The following table covers 7 point defects in crystals that contain tellurium and gives their distance to the site's neighbours and change in volume per atom as calculated with r2SCAN+rVV10 in VASP.

```
crystal,crystal structure,defect,mean distance to neighbours (Å),change in volume (%)
GeSb2Te4,R3m,"Be-doped, cell of 28 atoms",3.03,-1.838
Pd2Te2SeS,Pm,"I-doped, cell of 24 atoms",2.76,3.187
WMoTeSe3,P3m1,"Bi-doped, cell of 36 atoms",2.83,3.446
PbSb2Te4,R-3m,"Cl-doped, cell of 28 atoms",2.95,-0.332
MoTe2,P6_3/mmc,"Li-doped, cell of 24 atoms",2.83,1.827
Mo4Te5Se3,Pm,25% Al,2.68,6.487
PtTe,R-3m,"Au-doped, cell of 28 atoms",2.73,0.534
```

Mo4Te5Se3 with 25% Al has the largest change in volume per atom in the table, at 6.487 %, and Be-doped GeSb2Te4 the smallest, at -1.838 %. Crystals with a larger distance to the site's neighbours mostly have a smaller change in volume per atom. Compare Bi-doped WMoTeSe3 and Au-doped PtTe. The distance to the site's neighbours of Bi-doped WMoTeSe3 is larger, 2.83 Å against 2.73 Å, yet its change in volume per atom of 3.446 % is larger than the 0.534 % of Au-doped PtTe. Crystals that contain selenium, 3 in all, average 4.373 % in change in volume per atom, against 0.048 % for the remainder.